Table of density of states near the Fermi level and lattice parameter a: crystals of space group I4/mcm

Each row below is one of 12 crystals of space group I4/mcm, with its density of states near the Fermi level and lattice parameter a as calculated by GPAW using PBE.

```
crystal,DOS within 0.2 eV of the Fermi level (states/eV per atom),a (Å)
Ni2B,0.63,4.974
Ga2Pd,0.40,6.061
Ta2Co,0.89,6.132
ZnGa2,0.34,6.447
CsAgF3,0.22,6.583
Hf2Si,0.41,6.585
Hf2Ge,0.40,6.632
Hf2Ga,0.95,6.733
ZnCd2,0.30,6.963
AuPb2,0.40,7.453
ZnPb2,0.43,7.534
HgPb2,0.48,7.696
```

The highest density of states near the Fermi level in this set belongs to Hf2Ga (0.95 states/eV per atom). The lowest belongs to CsAgF3 (0.22 states/eV per atom). If you compare density of states near the Fermi level with lattice parameter a row by row, no consistent trend shows up.